## Crystals of space group Pm: shear modulus, transverse speed of sound, minimum optical phonon frequency and bulk modulus

This table summarizes calculated values of shear modulus, transverse speed of sound, minimum optical phonon frequency and bulk modulus for 13 crystals of space group Pm. Each value comes from SevenNet-0, as implemented in SevenNet 0.13.0.

| crystal | shear modulus (GPa) | transverse speed of sound (km/s) | min. optical phonon at Γ (cm⁻¹) | bulk modulus (GPa) |
|---|---|---|---|---|
| Si7SnC8 | 112.3 | 5.435 | 118.2 | 200 |
| Zr3HfSi4 | 58.8 | 2.978 | 97.7 | 141 |
| Lu3InO6 | 49.1 | 2.383 | 68.8 | 145 |
| Ni3RuSi4 | 45.0 | 2.651 | 110.8 | 167 |
| HfCo2PtSi4 | 43.0 | 2.186 | 64.0 | 159 |
| HfCo2NiSi4 | 41.2 | 2.373 | 85.5 | 152 |
| Zr3PtSi4 | 36.2 | 2.284 | 80.3 | 123 |
| CoNi7Si4Ge4 | 35.8 | 2.252 | 61.1 | 152 |
| Ti2PdRuGe4 | 33.1 | 2.086 | 78.7 | 137 |
| Ga3InSb2As2 | 17.0 | 1.799 | 42.5 | 42 |
| MgCuO2 | 15.6 | 1.985 | 35.3 | 99 |
| Mg7HgTe8 | 11.8 | 1.689 | 23.1 | 36 |
| NiAg2Sn | 10.2 | 1.045 | 42.4 | 77 |

On the whole, the shear modulus is higher where the transverse speed of sound is higher, although the trend is not strict. An example of an exception is provided by Zr3PtSi4 and HfCo2PtSi4. The transverse speed of sound is higher for Zr3PtSi4 (2.284 km/s) than for HfCo2PtSi4 (2.186 km/s), but the shear modulus is lower for Zr3PtSi4, at 36.2 GPa against 43.0 GPa. For the 7 entries that contain silicon, the mean shear modulus comes to 53.2 GPa. The other entries average 22.8 GPa. In terms of shear modulus, the table spans from NiAg2Sn, at 10.2 GPa, up to Si7SnC8, at 112.3 GPa.